## Formation energy and volume per atom calculated for crystals of two elements

For 10 crystals of two elements, we calculated the formation energy and volume per atom with LDA, using SIESTA. The results are collected in the table below.

| crystal | structure | formation energy (eV/atom) | volume per atom (Å³) |
|---|---|---|---|
| Zr2Ta | P3m1 | 0.1297 | 19.8 |
| Ge3Sn | P-3m1 | 0.0510 | 25.5 |
| In3Sb | Pmm2 | 0.0371 | 25.6 |
| TaPd | P4/mmm | −0.3465 | 15.3 |
| Zr3Au | Pm-3n | −0.4148 | 19.8 |
| CaSn3 | Cu3Au type | −0.4937 | 25.2 |
| Li3Sb | P6_3/mmc | −0.6802 | 18.5 |
| Al2S3 | R-3c | −1.3084 | 16.9 |
| WO2 | fluorite | −1.9489 | 9.6 |
| SiO2 | P4_2/mnm | −3.1601 | 7.7 |

The largest volume per atom in the table belongs to In3Sb (25.6 Å³), and the smallest to SiO2 (7.7 Å³). The formation energy and the volume per atom broadly rise together: a higher formation energy usually goes with a larger volume per atom. An example that departs from the trend is Zr2Ta. Its formation energy of 0.1297 eV/atom lies above the 0.0371 eV/atom of In3Sb, yet its volume per atom is smaller: 19.8 Å³ against 25.6 Å³. The same kind of deviation appears for TaPd relative to CaSn3, since TaPd combines a higher formation energy (−0.3465 eV/atom, compared with −0.4937 eV/atom) with a smaller volume per atom (15.3 Å³, compared with 25.2 Å³). Volumes obtained with LDA are usually slightly smaller than measured, which makes the densities slightly too high.